## Films with (010) faces: mean nearest-neighbour distance, surface energy, work function and density of states near the Fermi level

The mean nearest-neighbour distance, surface energy, work function and density of states near the Fermi level of 7 films with (010) faces were computed at the PBEsol level with the unnamed code. The table below collects the results.

```json
[
  {"crystal": "Al3Cu2(010)", "crystal structure": "C2/m", "film": "8.7 Å", "mean nearest-neighbour distance (Å)": 2.5085, "surface energy (J/m²)": 1.23, "work function (eV)": 4.17, "DOS within 0.2 eV of the Fermi level (states/eV per atom)": 0.364},
  {"crystal": "Ni4SiGe(010)", "crystal structure": "Pmn2_1", "film": "15.0 Å", "mean nearest-neighbour distance (Å)": 2.3100, "surface energy (J/m²)": 2.17, "work function (eV)": 4.70, "DOS within 0.2 eV of the Fermi level (states/eV per atom)": 0.580},
  {"crystal": "TaNb2WO8(010)", "crystal structure": "Cmm2", "film": "7.0 Å", "mean nearest-neighbour distance (Å)": 1.9330, "surface energy (J/m²)": 1.16, "work function (eV)": 4.93, "DOS within 0.2 eV of the Fermi level (states/eV per atom)": 0.510},
  {"crystal": "Pt2SiGe(010)", "crystal structure": "P2_1/m", "film": "5.5 Å", "mean nearest-neighbour distance (Å)": 2.4025, "surface energy (J/m²)": 1.52, "work function (eV)": 4.83, "DOS within 0.2 eV of the Fermi level (states/eV per atom)": 0.448},
  {"crystal": "TiVO4(010)", "crystal structure": "Pc", "film": "13.7 Å", "mean nearest-neighbour distance (Å)": 1.8358, "surface energy (J/m²)": 0.69, "work function (eV)": 5.51, "DOS within 0.2 eV of the Fermi level (states/eV per atom)": 0.314},
  {"crystal": "InAu3BiSb(010)", "crystal structure": "P2_1/m", "film": "8.2 Å", "mean nearest-neighbour distance (Å)": 2.7786, "surface energy (J/m²)": 0.49, "work function (eV)": 4.07, "DOS within 0.2 eV of the Fermi level (states/eV per atom)": 0.343},
  {"crystal": "HfVO4(010)", "crystal structure": "Cmmm", "film": "6.6 Å", "mean nearest-neighbour distance (Å)": 1.9011, "surface energy (J/m²)": 0.53, "work function (eV)": 5.03, "DOS within 0.2 eV of the Fermi level (states/eV per atom)": 0.348}
]
```

Of all entries, the density of states near the Fermi level of Ni4SiGe(010) was highest (0.580 states/eV per atom), and that of TiVO4(010) was lowest (0.314 states/eV per atom). Crystals with a higher density of states near the Fermi level mostly had a higher surface energy as well. TaNb2WO8(010) was an exception when compared with Al3Cu2(010). Its density of states near the Fermi level was higher, 0.510 states/eV per atom against 0.364 states/eV per atom, and yet its surface energy was lower, 1.16 J/m² against 1.23 J/m².